## Table of band gap, surface energy and ionisation energy for films that contain zirconium

The table lists the band gap, surface energy and ionisation energy of 14 films that contain zirconium, calculated with PBE in the unnamed code.

```
crystal          crystal structure    film  band gap (eV)  surface energy (J/m²)  ionisation energy (eV)
Sr2ZrHfO6(100)                I4/m   8.7 Å            3.6                    1.1                    5.82
ZrGeO4(010)                   Cmmm  13.5 Å            1.3                    0.9                    7.33
BaZrO3(100)                 I4/mcm   9.0 Å            3.6                    1.1                    5.82
Sr2ZrTiO6(100)                I4/m   5.7 Å            3.6                    0.8                    5.39
SrZrTiPbO6(100)                I-4   5.7 Å            3.2                    0.7                    4.96
ZrO2(010)                   P2_1/c   7.9 Å            2.0                    2.2                    3.72
ZrTi3O8(100)                  Cmmm   9.9 Å            1.6                    0.7                    7.33
ZrTiN2O(010)                    Cc  10.8 Å            1.6                    1.3                    5.68
ZrGeTe4(110)                Cmc2_1   7.7 Å            0.4                    0.5                    4.72
ZrCdSeC(11-20)                P3m1   4.0 Å            1.2                    0.5                    4.15
ZrHfO4(100)                   P2_1  15.3 Å            3.5                    1.5                    7.22
Sr2ZrSnO6(100)              P4/mbm  11.6 Å            2.2                    1.0                    5.94
ZrSO(100)                   P4/nmm  19.9 Å            1.1                    0.7                    5.85
Zr3HfO8(010)                  Immm   6.9 Å            3.8                    0.7                    7.31
```

The band gap does not follow the ionisation energy in any evident way in these data. With almost equal ionisation energies, 7.33 eV for ZrGeO4(010) and 7.22 eV for ZrHfO4(100), the two still differ clearly in band gap (1.3 eV, 3.5 eV).